# Results for oxygen-doped crystals: substitution energy, maximum gap near the Fermi level and distance to the site's neighbours

In the table, calculated values of the substitution energy, maximum gap near the Fermi level and distance to the site's neighbours are given for 9 oxygen-doped crystals. The calculations were performed with VASP 6.6.1 at the LDA level.

```
crystal    crystal structure                                                                defect  substitution energy (eV)  max. gap near the Fermi level (eV)  mean distance to neighbours (Å)
BN                  wurtzite                                             O-doped, cell of 36 atoms                      2.93                                 4.8                             1.65
Si5GeN8                   Pm                                             O-doped, cell of 42 atoms                      0.82                                 3.9                             1.79
MgSiN2                Pna2_1                                             O-doped, cell of 32 atoms                      0.37                                 3.8                             1.80
Si9Ge3N16                 P1                                             O-doped, cell of 28 atoms                      0.82                                 3.2                             1.81
Mg2SiGeN4                 Pc                                             O-doped, cell of 32 atoms                     -0.86                                 2.4                             2.02
AlGaB2N4                P3m1                                             O-doped, cell of 32 atoms                     -0.59                                 2.0                             1.43
ScAlInN3                P3m1                                             O-doped, cell of 24 atoms                     -2.04                                 1.7                             2.20
GaInN2                  P3m1  O-doped, +0.75% biaxial strain in the (0001) plane, cell of 36 atoms                     -2.15                                 0.4                             2.11
ZnGeN2                   R3m                                             O-doped, cell of 28 atoms                     -0.96                                 0.2                             2.06
```

- A tendency is observed for the substitution energy to be lower where the distance to the site's neighbours is larger.
- O-doped Si9Ge3N16 goes against this: its distance to the site's neighbours is larger than that of O-doped AlGaB2N4 (1.81 Å against 1.43 Å), yet its substitution energy is higher (0.82 eV against -0.59 eV).
- The distance to the site's neighbours ranges from 1.43 Å for O-doped AlGaB2N4 to 2.20 Å for O-doped ScAlInN3.